Crystals that contain indium and their linear thermal expansion coefficient at 300 K, heat capacity at 300 K and Grüneisen parameter

Calculations with PBE in VASP provided the linear thermal expansion coefficient at 300 K, heat capacity at 300 K and Grüneisen parameter for the 6 crystals that contain indium in the following table.

| crystal | linear thermal expansion at 300 K (×10⁻⁶/K) | isobaric heat capacity at 300 K (J/(K·mol of atoms)) | Grüneisen parameter at 300 K |
|---|---|---|---|
| InCuO2 (R-3m) | 5 | 21 | 0.777 |
| InAs (zinc blende) | 6 | 24 | 0.706 |
| InP (zinc blende) | 6 | 23 | 0.706 |
| AlInP2 (P-4m2) | 5 | 22 | 0.627 |
| InRh (CsCl type) | 13 | 25 | 2.481 |
| InPd (CsCl type) | 20 | 26 | 2.984 |

- For Grüneisen parameter, the extremes are InPd with 2.984 and AlInP2 with 0.627.
- Crystals with a larger linear thermal expansion coefficient at 300 K mostly have a larger Grüneisen parameter as well.
- For InAs and InCuO2, the tendency is reversed. Although InAs has the larger linear thermal expansion coefficient at 300 K (6 ×10⁻⁶/K against 5 ×10⁻⁶/K), its Grüneisen parameter of 0.706 is smaller than that of InCuO2, 0.777.